## Calculated densities for crystals of space group P-3m1 that contain hydrogen

We calculated the densities of 12 crystals of space group P-3m1 that contain hydrogen. The method was PBE. The program was VASP 6.6.1. The results are collected in the table below. The average atomic mass is given for reference. It follows from the formula of each crystal.

```
crystal,density (g/cm³),mean atomic mass (u)
Be3H2,1.42,5.81
Al2H3,2.14,11.40
K2BaH3,2.54,36.43
Sc3H2,3.16,27.38
SnH,3.60,59.86
Mg2MoH,4.21,36.39
Ba3TaH9,4.74,46.31
Zr2H3,4.84,37.09
Sb2P3H,5.29,56.24
V3H2,5.75,30.97
In3H2,6.09,69.30
LiTa2H2,10.86,74.17
```

Let us start with the density. LiTa2H2 has the highest density in the table, at 10.86 g/cm³. Be3H2 has the lowest, at 1.42 g/cm³. A pattern appears when we sort by mean atomic mass. As the mean atomic mass becomes higher, the density mostly becomes higher. Some crystals may break the pattern.

The trend has exceptions, and SnH and V3H2 are one example. SnH has a higher mean atomic mass than V3H2 (59.86 u versus 30.97 u). Still, the density of SnH is lower (3.60 g/cm³ versus 5.75 g/cm³). Density depends on two things. One is the mean atomic mass. The other is the volume per atom. The atoms of SnH are heavier than those of V3H2. But they also take up more room, 27.6 Å³ against 8.9 Å³. That larger volume is why SnH is the less dense crystal.